## Minimum direct gaps of crystals of four elements

Listed are 12 crystals of four elements together with their minimum direct gaps. The values were calculated in CP2K 2026.2 with LDA. Relaxation of the crystal structures had been carried out beforehand with HSE06. No calculation enters the mean atomic mass, which is determined by the formula of each crystal.

| crystal | structure | minimum direct gap (eV) | mean atomic mass (u) |
|---|---|---|---|
| La2AlInO6 | R-3 | 4.18 | 52 |
| Y3Sc2AlN6 | C2/m | 0.17 | 39 |
| La2ScGaO6 | C2/m | 4.14 | 49 |
| Mg2ZnCdO4 | P3m1 | 0.70 | 36 |
| La2SeNF | C2/m | 2.24 | 78 |
| Zn4CdTeSe4 | Imm2 | 0.44 | 82 |
| La2ScInO6 | C2/m | 4.20 | 53 |
| Y2ZnNiO6 | R-3 | 1.27 | 40 |
| Y3Sc2InN6 | C2/m | 0.60 | 46 |
| ZnAlNO | Pca2_1 | 2.23 | 31 |
| Mg2CdSeS2 | Cmc2_1 | 2.00 | 51 |
| AlAgHg2S4 | I-42m | 0.36 | 83 |

Within this table, the minimum direct gap and the mean atomic mass show no clear relation to each other. A mean minimum direct gap of 3.69 eV is found for the 4 entries that contain lanthanum, compared with 0.97 eV for the rest of the table. Although the minimum direct gap of La2SeNF (2.24 eV) is close to that of ZnAlNO (2.23 eV), their mean atomic mass values, 78 u and 31 u, are distinctly different.